**Debye temperature, minimum direct gap and Young's modulus in a set of crystals that contain bismuth**

Here are 11 crystals that contain bismuth. The columns show Debye temperature, minimum direct gap and Young's modulus. These are calculated values. The method is PBEsol, and the program is the unnamed code.

```
crystal      structure  elastic Debye temperature (K)  minimum direct gap (eV)  Young's modulus (GPa)
Ba3Bi2O6        I4/mmm                          264.3                     0.94                  86.73
MgZnBi4O12          Pm                          351.5                     0.17                 124.46
KBiO2             R-3m                          311.4                     1.67                 101.26
CaBiAsO6          P312                          407.0                     1.91                 127.45
Sr2Ca2BiSbO       I4mm                          271.5                     0.80                  78.59
LiBiPCl         Pmn2_1                          222.8                     0.67                  46.73
RbBiO2            R-3m                          286.0                     1.57                  97.93
NaBiO3            R-3c                          359.9                     0.49                 119.93
RbBiTe2       P6_3/mmc                          153.5                     1.27                  37.16
Cs2BiSbTe4        C2/m                          156.4                     1.23                  38.36
K2TaBiO6         Fm-3m                          529.3                     0.69                 248.88
```

K2TaBiO6 has the highest Young's modulus in the table, at 248.88 GPa. RbBiTe2 has the lowest, at 37.16 GPa. The Young's modulus and the Debye temperature tend to rise together. A higher Young's modulus usually comes with a higher Debye temperature. Some crystals may not follow.

Ba3Bi2O6 and Sr2Ca2BiSbO break this trend. Ba3Bi2O6 has the higher Young's modulus of the two, 86.73 GPa against 78.59 GPa. Yet its Debye temperature is lower: 264.3 K against 271.5 K. Group the crystals by whether they contain oxygen. The 8 that do average 123.15 GPa in Young's modulus. The others average 40.75 GPa.